PET-OMAD-S calculations performed in UPET provide the volume per atom, minimum optical phonon frequency and elastic constant C33 of the 17 crystals of three elements collected here.

| crystal | structure | volume per atom (Å³) | min. optical phonon at Γ (cm⁻¹) | C33 (GPa) |
|---|---|---|---|---|
| Al4SbAs3 | I-42m | 24.3 | 82 | 92.91 |
| BaMg2Si2 | I4/mmm | 23.2 | 120 | 87.56 |
| ZnHgS2 | R3m | 22.1 | 40 | 120.30 |
| SrAgGe3 | I4mm | 21.4 | 64 | 90.94 |
| SiGe3S8 | R-3m | 18.3 | 95 | 140.65 |
| HfTiGe2 | R-3m | 18.0 | 152 | 151.66 |
| Zr3Sn3N8 | P-6 | 16.8 | -254 | 215.53 |
| TaPdGe | P4/nmm | 16.4 | 76 | 324.04 |
| Cu3Ag3Sn2 | P4mm | 16.3 | 43 | 116.99 |
| HfNbC | R3m | 14.9 | 152 | 266.45 |
| Pd6SiGe2 | P-6 | 14.5 | 51 | 168.23 |
| TaW2C | R-3m | 13.9 | 69 | 358.82 |
| Hf4TaC5 | R-3m | 11.9 | 83 | 427.73 |
| ZrSi7C8 | P3m1 | 11.0 | 16 | 466.14 |
| TiTaN2 | P-6 | 10.8 | 167 | 594.12 |
| HfTi4N5 | R-3m | 9.7 | 108 | 426.77 |
| B5P3N2 | R3m | 9.3 | 160 | 537.65 |

With 594.12 GPa, TiTaN2 has the highest elastic constant C33 of all entries, whereas the elastic constant C33 of BaMg2Si2, 87.56 GPa, is the lowest. Volume per atom and elastic constant C33 are negatively correlated in this set: crystals whose volume per atom is larger mostly have a lower elastic constant C33.

Compared with Cu3Ag3Sn2, HfTiGe2 combines a larger volume per atom (18.0 Å³ versus 16.3 Å³) with a higher elastic constant C33 (151.66 GPa versus 116.99 GPa), contrary to the tendency stated above. A further deviation concerns TaPdGe. Its volume per atom is larger than that of Pd6SiGe2 (16.4 Å³ against 14.5 Å³), but its elastic constant C33 is nevertheless higher, at 324.04 GPa compared with 168.23 GPa for Pd6SiGe2. For TaPdGe and Cu3Ag3Sn2, the volume per atom is almost the same (16.4 Å³ versus 16.3 Å³), whereas the elastic constant C33 differs clearly (324.04 GPa versus 116.99 GPa).

In the table, negative phonon frequencies stand for imaginary frequencies. Where they occur, the structure is not stable in the given form.